## Data set: band gap and mean nearest-neighbour distance of films that contain oxygen

For 7 films that contain oxygen, we report the band gap and mean nearest-neighbour distance as obtained from calculations with revPBE, run in SIESTA.

| crystal | crystal structure | film | band gap (eV) | mean nearest-neighbour distance (Å) |
|---|---|---|---|---|
| AuSb2O6(001) | – | 7 Å, Sb at the surface | 0.000 | 2.1018 |
| Nb2O5(100) | C2/m | 12.9 Å | 1.379 | 1.8733 |
| TiO2(001) | rutile | 4.4 Å | 1.302 | 1.8892 |
| YTaO4(100) | I-4m2 | 6.0 Å | 1.685 | 1.9887 |
| Ag2AuO6(001) | – | 7 Å, Ag at the surface | 0.000 | 2.1072 |
| LaCuSbO(101) | P4/nmm | 7.6 Å | 0.000 | 2.4135 |
| Cu2AuO6(001) | – | 7 Å, Cu at the surface | 0.000 | 2.0278 |

The mean nearest-neighbour distance ranges from 1.8733 Å for Nb2O5(100) up to 2.4135 Å for LaCuSbO(101). In general, the band gap runs against the mean nearest-neighbour distance: where the mean nearest-neighbour distance is larger, the band gap is usually smaller. Set against Nb2O5(100), YTaO4(100) breaks the pattern: with 1.9887 Å its mean nearest-neighbour distance is larger than the 1.8733 Å of Nb2O5(100), but with 1.685 eV its band gap is larger than the 1.379 eV of Nb2O5(100).